# Table: volume per atom, density and minimum direct gap for crystals that contain aluminium

Runs with PBE+D3 in CP2K give the volume per atom, density and minimum direct gap of 9 crystals that contain aluminium shown below.

\begin{tabular}{lrrrr}
\hline
crystal & structure & volume per atom (Å³) & density (g/cm³) & minimum direct gap (eV) \\
\hline
AlGa2InS6 & R3 & 19.2 & 4.10 & 0.952 \\
AlGa2InAs4 & P-4m2 & 24.7 & 4.89 & 0.264 \\
InAlSb2 & P3m1 & 32.7 & 4.90 & 0.294 \\
NaAlS2 & I4\_1/amd & 18.1 & 2.62 & 2.421 \\
LiAlO2 & R-3m & 8.0 & 3.43 & 6.616 \\
AlPbS2F & P4/mmm & 17.8 & 5.93 & 0.784 \\
AlNO4 & P2\_1 & 11.2 & 2.60 & 5.502 \\
Al4SbAs2P & P-42m & 24.1 & 3.54 & 0.683 \\
Al3AsP2 & C222 & 21.4 & 2.82 & 1.594 \\
\hline
\end{tabular}

At the top in volume per atom stands InAlSb2 with 32.7 Å³, at the bottom LiAlO2 with 8.0 Å³. Crystals with a larger volume per atom tend to have a smaller minimum direct gap. Compare Al3AsP2 with AlPbS2F: the volume per atom of Al3AsP2 is larger at 21.4 Å³ (against 17.8 Å³), but its minimum direct gap of 1.594 eV is larger than the 0.784 eV of AlPbS2F.